### Table of electron affinity, ionisation energy and band gap for films with (11-20) faces

This table collects electron affinity, ionisation energy and band gap for 11 films with (11-20) faces, all obtained from HSE06 calculations in VASP. Structural relaxation was done separately, with r2SCAN, prior to these calculations.

```
crystal	crystal structure	film	electron affinity (eV)	ionisation energy (eV)	band gap (eV)
TiO2(11-20)	P6_222	12.4 Å	3.571	8.347	4.78
HgCdTe2(11-20)	P3m1	11.5 Å	4.036	5.615	1.58
B5Sb2AsP2(11-20)	R3m	6.9 Å	4.495	5.519	1.02
Al2PN(11-20)	P3m1	10.5 Å	3.620	5.441	1.82
AlGa2SbAs2(11-20)	P3m1	8.2 Å	3.804	5.322	1.52
GaInSb2(11-20)	R3m	4.5 Å	3.570	5.238	1.67
SiSn(11-20)	wurtzite	8.4 Å, H-capped	3.007	5.132	2.12
ScGaN2(11-20)	P3m1	10.1 Å	2.027	4.960	2.93
TiSiC2(11-20)	P3m1	8.1 Å	2.917	4.705	1.79
Si(11-20)	R-3	16.4 Å, H-capped	3.853	4.662	0.81
Sr2Au2AsP(11-20)	P-6m2	6.6 Å	3.720	4.156	0.44
```

Sorting by band gap shows a tendency: a larger band gap is usually paired with a smaller electron affinity. TiO2(11-20) departs from the tendency relative to TiSiC2(11-20): a larger band gap (4.78 eV against 1.79 eV) with a larger electron affinity (3.571 eV against 2.917 eV). Of all entries, B5Sb2AsP2(11-20) has the largest electron affinity (4.495 eV). The smallest belongs to ScGaN2(11-20) (2.027 eV). The 3 crystals that contain arsenic have a mean electron affinity of 4.006 eV. The others average 3.325 eV.